A table of crystals that contain silver with their density, maximum zone-centre phonon frequency without LO shift and elastic constant C44

The table below listed the density, maximum zone-centre phonon frequency without LO shift and elastic constant C44 of 11 crystals that contain silver, all calculated with PET-OMat-S in UPET 0.3.1.

| crystal | density (g/cm³) | max. phonon at Γ, no LO shift (cm⁻¹) | C44 (GPa) |
|---|---|---|---|
| CuAg2Ir3 (P3m1) | 15.7 | 215.16 | 41.4 |
| Cd3CoAgAu3 (P4mm) | 12.5 | 156.77 | 36.5 |
| Ag3Au3Sn2 (R-3m) | 12.0 | 115.23 | 3.2 |
| NiAgRu2 (R-3m) | 10.9 | 258.03 | 63.8 |
| LuCo3Ag2 (P6/mmm) | 9.8 | 262.14 | 42.4 |
| Co5NiAg6 (P3m1) | 9.6 | 265.60 | 29.1 |
| NbCo2Ag (Heusler) | 9.6 | 220.56 | 92.6 |
| In2Cu3Ag (P3m1) | 8.4 | 207.58 | 22.5 |
| Al4Ni2AgIr (P4/mmm) | 8.0 | 341.47 | 86.0 |
| InAgSn (P3m1) | 7.8 | 116.70 | 12.7 |
| TiAgGe (P-62m) | 7.4 | 225.71 | 65.8 |

The table showed a tendency for the maximum zone-centre phonon frequency without LO shift to be higher in crystals whose elastic constant C44 was higher. This did not hold for NbCo2Ag and Co5NiAg6. Although the elastic constant C44 was higher for NbCo2Ag (92.6 GPa) than for Co5NiAg6 (29.1 GPa), the maximum zone-centre phonon frequency without LO shift of NbCo2Ag (220.56 cm⁻¹) was lower than that of Co5NiAg6 (265.60 cm⁻¹).

We also recorded an exception for TiAgGe against LuCo3Ag2. With elastic constant C44 values of 65.8 GPa and 42.4 GPa, TiAgGe was the one with the higher elastic constant C44, but its maximum zone-centre phonon frequency without LO shift (225.71 cm⁻¹) was lower than that of LuCo3Ag2 (262.14 cm⁻¹). For the 3 entries that contain nickel, the mean maximum zone-centre phonon frequency without LO shift came to 288.37 cm⁻¹, whereas the other entries gave 189.98 cm⁻¹.